Below, the table shows the Debye temperature and formation energy of 6 crystals that contain lithium, as we calculate them with PET-OMAD-S in UPET.

| crystal | elastic Debye temperature (K) | formation energy (eV/atom) |
|---|---|---|
| Li2YSbTe4 (P2/m) | 224.5 | -0.8722 |
| LiSiGeN3 (Cm) | 752.8 | -0.8696 |
| LiSc2Rh (Heusler) | 306.8 | -0.5354 |
| K2LiSb (Cmcm) | 185.8 | -0.4840 |
| LiMg (CsCl type) | 418.3 | -0.0571 |
| LiTa2Mo (Heusler) | 284.6 | 0.1844 |

Sorting the crystals by formation energy does not bring the Debye temperature into any clear order. With a formation energy of -0.8722 eV/atom for Li2YSbTe4 and -0.8696 eV/atom for LiSiGeN3, the two crystals are almost equal in this respect, yet the Debye temperature is 224.5 K for Li2YSbTe4 and 752.8 K for LiSiGeN3.